### How crystals that contain zirconium compare in Young's modulus, elastic constant C12, mean nearest-neighbour distance and heat capacity at 300 K

UPET calculations at the PET-OMAD-S level supplied the Young's modulus, elastic constant C12, mean nearest-neighbour distance and heat capacity at 300 K of the 10 crystals that contain zirconium collected here.

| crystal | structure | Young's modulus (GPa) | C12 (GPa) | mean nearest-neighbour distance (Å) | isobaric heat capacity at 300 K (J/(K·mol of atoms)) |
|---|---|---|---|---|---|
| ZrC | rock salt | 351 | 98 | 2.3342 | 19.1 |
| ZrCoAs | half-Heusler | 203 | 92 | 2.5034 | 23.2 |
| ZrPdSn | half-Heusler | 134 | 94 | 2.7303 | 24.2 |
| Zr2Fe | I4/mcm | 70 | 119 | 2.6784 | 24.1 |
| ZrHf2C3 | P-3m1 | 376 | 112 | 2.3101 | 19.2 |
| ZrNi2Sn | Heusler | 129 | 129 | 2.6961 | 25.0 |
| ZrPtGe | half-Heusler | 156 | 120 | 2.6556 | 23.8 |
| ZrCo2Si2 | I4/mmm | 268 | 127 | 2.3494 | 21.5 |
| Zr2CN | P4/mmm | 375 | 171 | 2.3035 | 19.3 |
| ZrPtSi | half-Heusler | 156 | 122 | 2.6303 | 23.0 |

Sorting the table by Young's modulus reveals a broad trend: crystals with a higher Young's modulus mostly have a smaller mean nearest-neighbour distance. ZrPdSn and Zr2Fe do not fit the pattern. The Young's modulus of ZrPdSn, 134 GPa, is higher than that of Zr2Fe, 70 GPa, but its mean nearest-neighbour distance is larger: 2.7303 Å versus 2.6784 Å. Across the table, mean nearest-neighbour distances run from 2.3035 Å for Zr2CN to 2.7303 Å for ZrPdSn.